# Calculated density and volume per atom of crystals of two elements

Below we give the density and volume per atom for 12 crystals of two elements, as calculated with PBE in VASP. We derive the mean atomic mass from each formula, independently of the calculations.

| crystal | structure | density (g/cm³) | volume per atom (Å³) | mean atomic mass (u) |
|---|---|---|---|---|
| CsLa4 | Cmmm | 5.50 | 41.59 | 137.71 |
| Rb2Ir | antifluorite | 4.62 | 43.49 | 121.05 |
| MoSb2 | fluorite | 7.85 | 23.93 | 113.16 |
| AgPd2 | I4/mmm | 9.12 | 19.47 | 106.90 |
| In3F | R-3c | 6.30 | 23.94 | 90.86 |
| As2Se | P-3m1 | 5.47 | 23.16 | 76.27 |
| RbGe4 | Cmmm | 4.43 | 28.20 | 75.20 |
| Si2Ge3 | P4mm | 4.23 | 21.53 | 54.81 |
| GeS | zinc blende | 3.08 | 28.20 | 52.34 |
| Ga2O3 | P1 | 5.96 | 10.44 | 37.49 |
| Si5Ge | Pmmm | 3.80 | 15.51 | 35.51 |
| TiH5 | P4/nmm | 1.74 | 8.41 | 8.82 |

The density ranges from 1.74 g/cm³ for TiH5 to 9.12 g/cm³ for AgPd2. The mean atomic mass and the density follow a common trend: where the mean atomic mass is higher, the density is usually higher too. The trend does not hold for CsLa4 and AgPd2. Although the mean atomic mass of CsLa4 is higher (137.71 u against 106.90 u), its density is lower (5.50 g/cm³ against 9.12 g/cm³). A larger volume per atom explains why CsLa4 is less dense than AgPd2 even with heavier atoms. Its 41.59 Å³ per atom exceeds the 19.47 Å³ of AgPd2, and density depends on mean atomic mass divided by volume per atom. For the 4 entries that contain germanium, the average density comes to 3.88 g/cm³, while the remaining entries average 5.82 g/cm³. Volumes from PBE tend to be slightly larger than measured ones, which makes the densities slightly too low.